For this exercise we computed the change in volume per atom and distance to the site's neighbours of 9 point defects in crystals that contain antimony with SCAN, using VASP 6.6.1, and collected the results in the following table.

```
crystal        crystal structure                                         defect  change in volume (%)  mean distance to neighbours (Å)
Al2Ga4SbAs5                 P3m1                                         25% Be                 -2.36                           2.3513
Zr2CuSb3                   P-4m2                                       16.7% Si                 -1.07                           2.6888
Al4Sb3P                       Cm                                       16.7% Te                  0.24                           2.7332
LiSb                      P4/mmm                     Ga-doped, cell of 32 atoms                  0.96                           3.1302
Ga6InSb5As2                  R3m                                       16.7% Cd                  1.47                           2.7758
GeSnSb2Te3Se2                 Cm                                         25% Pb                  1.56                           3.1015
InSb                       I-4m2  25% Sn, +1% biaxial strain in the (001) plane                  2.58                           2.9008
AlSb                 zinc blende                                         25% Pb                  8.22                           2.9372
Ag3Sb                       Pmmn                                       16.7% Pb                 13.47                           3.3312
```

On the whole, the distance to the site's neighbours rises along with the change in volume per atom: where the change in volume per atom is larger, the distance to the site's neighbours is usually larger too. Contrary to this tendency, InSb with 25% Sn has a larger change in volume per atom than Ga-doped LiSb (2.58 % against 0.96 %), while its distance to the site's neighbours is smaller (2.9008 Å against 3.1302 Å). The change in volume per atom ranges from -2.36 % for Al2Ga4SbAs5 with 25% Be up to 13.47 % for Ag3Sb with 16.7% Pb.